The table covers 9 crystals of two elements. Their band gaps were not measured but calculated, using PBE0@PBE as implemented in GPAW 26.7.0. The structures used here had first been relaxed with PBE+D3(BJ). The mean atomic mass in the table was not a result of the calculations but followed from the formula.

| crystal | structure | band gap (eV) | mean atomic mass (u) |
|---|---|---|---|
| ZrI4 | C2/c | 3.44 | 119.76 |
| Nb2O5 | C2/c | 5.26 | 37.97 |
| PtO2 | CdI2 type | 3.53 | 75.69 |
| WS2 | P6_3/mmc | 2.00 | 82.65 |
| CdCl2 | R-3m | 5.49 | 61.10 |
| BeI2 | Ibam | 5.51 | 87.60 |
| HgSe | P3_221 | 1.63 | 139.78 |
| MoSe2 | P6_3/mmc | 1.80 | 84.63 |
| Bi2Te3 | R-3m | 0.97 | 160.15 |

- A larger band gap tended to go with a lower mean atomic mass in this table.
- BeI2 and PtO2 did not fit this. The band gap of BeI2 was larger (5.51 eV against 3.53 eV), but its mean atomic mass, 87.60 u, was higher than the 75.69 u of PtO2.
- The band gap was largest for BeI2 and smallest for Bi2Te3, with values of 5.51 eV and 0.97 eV.